The table lists the mean nearest-neighbour distance and minimum optical phonon frequency of 14 crystals of three elements, calculated with PET-OMAD-S in UPET.

| crystal | mean nearest-neighbour distance (Å) | min. optical phonon at Γ (cm⁻¹) |
|---|---|---|
| KYSe2 (R-3m) | 2.959 | 97.75 |
| BeGeBi2 (P3m1) | 2.588 | 29.94 |
| Ir6Si2Ge (P-6) | 2.402 | −70.10 |
| ZrMoSi4 (Cmme) | 2.614 | 103.08 |
| ZnCd2S3 (P3m1) | 2.420 | 37.78 |
| Li3MgCd4 (P-4m2) | 2.859 | 37.38 |
| Ta2HgMo (Heusler) | 2.827 | 103.79 |
| Hf3TiC4 (Pmmm) | 2.248 | 131.98 |
| PtSn3S8 (R-3m) | 2.463 | 53.99 |
| TiTaMo2 (P4/mmm) | 2.735 | 113.84 |
| RbInSe2 (R-3m) | 2.935 | 63.95 |
| In5Sb4As (R3m) | 2.764 | 25.30 |
| TiTa2W3 (P2/m) | 2.740 | 79.28 |
| LiGa2Rh (Heusler) | 2.591 | 161.64 |

The mean nearest-neighbour distance ranges from 2.248 Å for Hf3TiC4 to 2.959 Å for KYSe2. The data give no sign of a clear connection between mean nearest-neighbour distance and minimum optical phonon frequency. With 2.402 Å and 2.420 Å, the mean nearest-neighbour distance of Ir6Si2Ge and ZnCd2S3 is almost equal. Their minimum optical phonon frequency differs clearly, −70.10 cm⁻¹ for Ir6Si2Ge and 37.78 cm⁻¹ for ZnCd2S3. Negative values in the phonon table denote imaginary frequencies. An imaginary frequency means the structure is not stable in this form.